For 10 crystals of space group Imm2, the following table gives the minimum direct gap, maximum zone-centre phonon frequency without LO shift and lattice thermal conductivity at 300 K as calculated with r2SCAN in the unnamed plane-wave code.

| crystal | minimum direct gap (eV) | max. phonon at Γ, no LO shift (cm⁻¹) | lattice thermal conductivity at 300 K (W/(m K)) |
|---|---|---|---|
| Al2Ga3N5 | 3.0 | 765 | 96.10 |
| Al5As4P | 1.8 | 427 | 51.89 |
| Al5AsP4 | 1.8 | 452 | 49.08 |
| Al2Ga3Sb5 | 1.0 | 321 | 36.76 |
| AlGaInP3 | 1.9 | 434 | 34.55 |
| AlGa2Sb2As | 1.0 | 329 | 28.42 |
| Ga2InSb3 | 0.2 | 216 | 15.90 |
| Al2Se2S | 2.7 | 491 | 12.99 |
| Ga2Se2S | 1.9 | 389 | 10.15 |
| Cd2HgTe3 | 0.6 | 149 | 1.53 |

On the whole, the minimum direct gap rises with the maximum zone-centre phonon frequency without LO shift, with some exceptions. Compared with Ga2Se2S, Al5AsP4 has a higher maximum zone-centre phonon frequency without LO shift, 452 cm⁻¹ against 389 cm⁻¹, but a minimum direct gap that is smaller, 1.8 eV against 1.9 eV. The mean maximum zone-centre phonon frequency without LO shift is 460 cm⁻¹ among the 7 crystals that contain aluminium and 251 cm⁻¹ among the others.